**Crystals of space group Pm and their Poisson's ratio, density, transverse speed of sound and longitudinal speed of sound**

We look at the Poisson's ratio, density, transverse speed of sound and longitudinal speed of sound of 12 crystals of space group Pm. The numbers are calculated, not measured. The method is SevenNet-0, and the program is SevenNet.

```
crystal       Poisson's ratio  density (g/cm³)  transverse speed of sound (km/s)  longitudinal speed of sound (km/s)
Si2GeSnO8              0.2722             5.45                               4.9                                8.79
B6Sb2AsP3              0.3284             4.62                               3.3                                6.45
Al3BAs2P2              0.3155             3.25                               3.3                                6.28
AlW2Mo3                0.4592            11.88                               1.3                                4.81
CoPdPt2Si4             0.3928             9.64                               1.9                                4.60
ZrHfTa2O8              0.3021             9.06                               2.4                                4.56
NiPtSiGe               0.3963            10.13                               1.8                                4.36
CoPt3Si3Ge             0.4067            11.23                               1.7                                4.29
Ni2PdIrGe4             0.4105             9.79                               1.6                                4.19
Al5CoCuPt2Ir           0.4492            10.18                               1.3                                4.12
Bi4IBr3O4              0.3031             7.29                               1.1                                2.07
Sc2GaSbTe5Se           0.2289             5.18                               1.1                                1.84
```

Of all crystals in the table, AlW2Mo3 has the highest density, at 11.88 g/cm³. The lowest density belongs to Al3BAs2P2, at 3.25 g/cm³. The Poisson's ratio and the density tend to go together. A higher Poisson's ratio mostly comes with a higher density. One exception is B6Sb2AsP3 against ZrHfTa2O8. B6Sb2AsP3 has the higher Poisson's ratio (0.3284 against 0.3021). Yet its density is lower: 4.62 g/cm³ against 9.06 g/cm³. The 4 crystals that contain platinum have a mean density of 10.29 g/cm³. The others have a mean of 7.07 g/cm³.